# Crystals of space group I-4m2, maximum atomic spin moment, formation energy and volume per atom

Data: maximum atomic spin moment, formation energy and volume per atom of 9 crystals of space group I-4m2, each value calculated in VASP with PBEsol.

| crystal | max. spin moment of an atom (μB) | formation energy (eV/atom) | volume per atom (Å³) |
|---|---|---|---|
| KMnCuS2 | 4.037 | -0.72 | 19.748 |
| MnCoAg2O4 | 3.623 | -0.62 | 11.018 |
| Na2MnNiO4 | 3.280 | -1.36 | 9.787 |
| NbVO4 | 1.647 | -2.56 | 11.956 |
| LuMnCoSi2 | 1.124 | -0.74 | 14.227 |
| Mg2VBiN4 | 1.002 | -0.33 | 11.091 |
| LaCoPtSi2 | 0.834 | -0.93 | 16.770 |
| HfVCoSi2 | 0.831 | -0.56 | 14.133 |
| VSi2BiO8 | 0.699 | -2.10 | 10.969 |

Sorting by the maximum atomic spin moment does not give any clear pattern in the volume per atom.